Calculated density and mean nearest-neighbour distance for crystals of space group P-6m2

Here we compare density and mean nearest-neighbour distance for 10 crystals of space group P-6m2. The values come from calculations with LDA, run in SIESTA 5.4.2. Unlike the other values, the mean atomic mass is not computed. It is read off the formula.

| crystal | density (g/cm³) | mean nearest-neighbour distance (Å) | mean atomic mass (u) |
|---|---|---|---|
| CoRu2W | 14.12 | 2.55 | 111 |
| InAuSn2 | 9.14 | 2.88 | 137 |
| ZrTaAlC | 8.57 | 2.36 | 78 |
| MoSnTe4 | 7.45 | 2.90 | 121 |
| MoSnSe4 | 6.61 | 2.65 | 88 |
| In2TeSe | 5.78 | 2.73 | 109 |
| Cu3SeS2 | 5.41 | 2.24 | 56 |
| MgZnGeSb2 | 5.27 | 2.65 | 81 |
| MoSnS4 | 5.03 | 2.50 | 57 |
| LiMg7 | 1.74 | 3.07 | 22 |

CoRu2W has the highest density in the table, at 14.12 g/cm³. LiMg7 has the lowest density, at 1.74 g/cm³. There is a tendency here. Crystals with a higher mean atomic mass mostly show a higher density too. One exception is In2TeSe compared with ZrTaAlC. The mean atomic mass of In2TeSe is higher (109 u against 78 u). Its density, 5.78 g/cm³, is still lower than the 8.57 g/cm³ of ZrTaAlC. Of the two, In2TeSe has the heavier atoms. Still, it is the less dense one. Its atoms take up more room: 31.31 Å³ per atom against 15.08 Å³ for ZrTaAlC. Density is mean atomic mass over volume per atom, so this explains it. A similar mean atomic mass does not mean a similar density. CoRu2W and In2TeSe show this: 111 u and 109 u, but 14.12 g/cm³ and 5.78 g/cm³.